The table below lists the density, band gap, volume per atom and effective electron mass of 6 crystals that contain oxygen, calculated with MS2 in VASP.

| crystal | density (g/cm³) | band gap (eV) | volume per atom (Å³) | electron mass (mₑ) |
|---|---|---|---|---|
| Cu2O (Pn-3m) | 6.20 | 0.689 | 12.78 | 0.97 |
| BaTiO3 (cubic perovskite) | 6.08 | 2.136 | 12.74 | 0.62 |
| LaYH6O6 (P-6) | 4.21 | 4.063 | 9.29 | 0.58 |
| KAs4IO6 (P6/mmm) | 4.14 | 2.745 | 18.79 | 0.37 |
| GaAgO2 (R-3m) | 7.31 | 0.647 | 11.90 | 0.33 |
| InGaZnO4 (R3m) | 6.39 | 1.326 | 11.66 | 0.19 |

There is a general tendency for the band gap to be smaller when the density is higher. The tendency does not hold for LaYH6O6 and KAs4IO6: LaYH6O6 has the higher density of the two, 4.21 g/cm³ against 4.14 g/cm³, but its band gap, 4.063 eV, is larger than that of KAs4IO6, 2.745 eV. Among these crystals, LaYH6O6 shows the largest band gap (4.063 eV), while GaAgO2 shows the smallest (0.647 eV).

Such calculations leave open whether all the crystals listed can be made, and some exist only as theoretical structures.